# Calculated ionisation energy, electron affinity and band gap for films with (001) faces

This table covers 17 films with (001) faces. For each, the ionisation energy, electron affinity and band gap were computed with PW91. SIESTA was used. The crystal structures were relaxed beforehand with PBEsol. This is a different method.

```
crystal         crystal structure                    film  ionisation energy (eV)  electron affinity (eV)  band gap (eV)
OsSe2(001)                   Pa-3                   8.9 Å                    4.78                     4.5            0.3
MgGeO3(001)                  C2/c                   5.1 Å                    6.21                     3.4            2.8
SiGeO4(001)                  P2_1                  14.1 Å                    8.00                     5.3            2.7
MnO2(001)                    Pnma                   7.0 Å                    6.36                     5.9            0.5
ScN(001)                rock salt                   4.5 Å                    3.08                     2.6            0.5
TiO2(001)                    C2/m                   6.3 Å                    6.75                     4.2            2.6
NaClO4(001)                  Cmcm                   7.1 Å                    7.39                     1.6            5.8
HfSO(001)                   P2_13                  11.3 Å                    5.07                     3.0            2.1
AlInSi2O7(001)                  –  9 Å, In at the surface                    4.98                     2.8            2.2
Pb2P2S7(001)                   C2                   7.3 Å                    5.78                     3.7            2.1
Al2Si2O7(001)                   –  9 Å, Al at the surface                    6.99                     2.1            4.9
ScAlSi2O7(001)                  –  9 Å, Sc at the surface                    3.10                     0.4            2.7
LiAlO2(001)              P4_12_12                   7.8 Å                    6.39                     2.5            3.8
K3SbS4(001)                 I-43m                  19.2 Å                    5.52                     3.4            2.1
YNbO4(001)                   P2/c                   7.9 Å                    7.07                     3.6            3.5
HfO2(001)                  P2_1/c                   5.2 Å                    6.96                     2.7            4.3
AlGaSi2O7(001)                  –  9 Å, Ga at the surface                    6.81                     2.6            4.2
```

On the whole, the ionisation energy is higher in crystals whose band gap is larger. The trend is not without exceptions. Against this tendency, the ionisation energy of ScAlSi2O7(001) (3.10 eV) is lower than that of MnO2(001) (6.36 eV), although ScAlSi2O7(001) has a larger band gap (2.7 eV against 0.5 eV). AlGaSi2O7(001) and SiGeO4(001) form a further exception. Band gap: 4.2 eV for AlGaSi2O7(001), 2.7 eV for SiGeO4(001). So the larger band gap belongs to AlGaSi2O7(001). Ionisation energy: 6.81 eV for AlGaSi2O7(001), 8.00 eV for SiGeO4(001). Against the tendency, the ionisation energy of AlGaSi2O7(001) is lower. If only the 13 crystals that contain oxygen are taken, the mean ionisation energy is 6.31 eV. For the others, the mean is 4.79 eV.